# Computed volume per atom, density and density of states near the Fermi level of selected elemental crystals

For 10 elemental crystals, the volume per atom, density and density of states near the Fermi level given here were calculated with PBEsol, using the unnamed code.

```
crystal,structure,volume per atom (Å³),density (g/cm³),DOS within 0.2 eV of the Fermi level (states/eV per atom)
Ge,diamond,22.9,5.28,0.019
Ge,R-3,20.5,5.88,0.130
Sn,fcc,26.6,7.41,0.530
Ti,Ibam,16.7,4.75,1.151
Fe,hcp,9.8,9.45,1.182
Mo,fcc,15.5,10.26,1.228
V,Fddd,13.1,6.46,1.293
Zr,bcc,21.8,6.95,1.650
Sc,R-3m,23.6,3.17,1.859
Ti,Fddd,16.6,4.80,1.995
```

Of all entries, Ge (diamond) has the lowest density of states near the Fermi level at 0.019 states/eV per atom, and Ti (Fddd) the highest at 1.995 states/eV per atom. In this table, the density of states near the Fermi level and the volume per atom show no clear relation to each other.